## A table of crystals that contain phosphorus with their Debye temperature and formation energy

The table below listed the Debye temperature and formation energy of 9 crystals that contain phosphorus, all calculated with PBEsol in VASP 6.6.1.

| crystal | structure | elastic Debye temperature (K) | formation energy (eV/atom) |
|---|---|---|---|
| Al5InP6 | P31m | 460 | -0.51 |
| Al2In2SbAs2P | Amm2 | 286 | -0.23 |
| Al4GaAsP4 | Cm | 469 | -0.51 |
| In2SbP | P-4m2 | 228 | -0.09 |
| Al3PN2 | Imm2 | 727 | -1.01 |
| In4AsPN2 | P-42m | 278 | 0.06 |
| Ga4As3P | Amm2 | 354 | -0.33 |
| K4CdAsP | R3m | 184 | -0.36 |
| AlB2PN2 | I-4m2 | 1126 | -0.68 |

When the crystals were compared by Debye temperature and by formation energy, a higher Debye temperature was mostly matched by a lower formation energy. This did not hold for Al2In2SbAs2P and K4CdAsP. Although the Debye temperature was higher for Al2In2SbAs2P (286 K) than for K4CdAsP (184 K), the formation energy of Al2In2SbAs2P (-0.23 eV/atom) was higher than that of K4CdAsP (-0.36 eV/atom). At one end of the range stood In4AsPN2, with a formation energy of 0.06 eV/atom, the highest formation energy in the table. At the other end stood Al3PN2, with -1.01 eV/atom. The 5 crystals that contain aluminium had a mean formation energy of -0.59 eV/atom, against -0.18 eV/atom for the rest.

Calculations of this kind did not show whether all of these crystals can be made, and some of them exist only on paper.